Calculated band gaps for crystals that contain arsenic

None of the values in this table are measured. The band gaps of these 21 crystals that contain arsenic come from PBEsol+D3(BJ) calculations carried out in Quantum ESPRESSO 7.5. The crystal structures were relaxed beforehand with a different method, PBEsol. Unlike the other columns, the mean atomic mass needs no calculation, since the formula alone fixes it.

| crystal | structure | band gap (eV) | mean atomic mass (u) |
|---|---|---|---|
| In4AsPN2 | Pm | 0.00 | 74.15 |
| Na3SbAs2Br2 | Fmm2 | 0.00 | 62.55 |
| GaB3SbAs3 | Pmm2 | 0.23 | 56.08 |
| Ga4Sb3As | I-42m | 0.00 | 89.89 |
| GaAl3As4 | R3m | 1.15 | 56.29 |
| Na3SbAs2I2 | Fmm2 | 0.00 | 74.30 |
| Li4Mg4As3P | P-43m | 1.22 | 31.73 |
| Hg2AsI | R3m | 0.00 | 150.75 |
| In6As5P | P3m1 | 0.00 | 91.21 |
| LiAsO3 | R-3 | 3.65 | 25.97 |
| Ga4AsPN2 | Pm | 0.00 | 51.60 |
| GaInAs2 | Cm | 0.00 | 83.60 |
| Ga7SbAs5P | R3m | 0.00 | 72.53 |
| Al3InAs3N | Cm | 0.43 | 54.32 |
| Al3GaSbAs3 | Pmm2 | 0.78 | 62.15 |
| LiMgAs | half-Heusler | 1.25 | 35.39 |
| Al4As3P | Cm | 1.58 | 45.46 |
| B4Sb3As | I-42m | 0.73 | 60.43 |
| SrGa2As2 | P2_1/c | 0.94 | 75.38 |
| AlAs | zinc blende | 1.34 | 50.95 |
| AlGaInAs3 | P3m1 | 0.15 | 72.72 |

The mean band gap is 2.04 eV for the 3 crystals that contain lithium and 0.41 eV for all the others. In most cases, going to a crystal with a larger band gap brings a lower mean atomic mass. SrGa2As2 and Ga4AsPN2 run against this: SrGa2As2 has the larger band gap (0.94 eV against 0.00 eV), yet its mean atomic mass is higher (75.38 u against 51.60 u).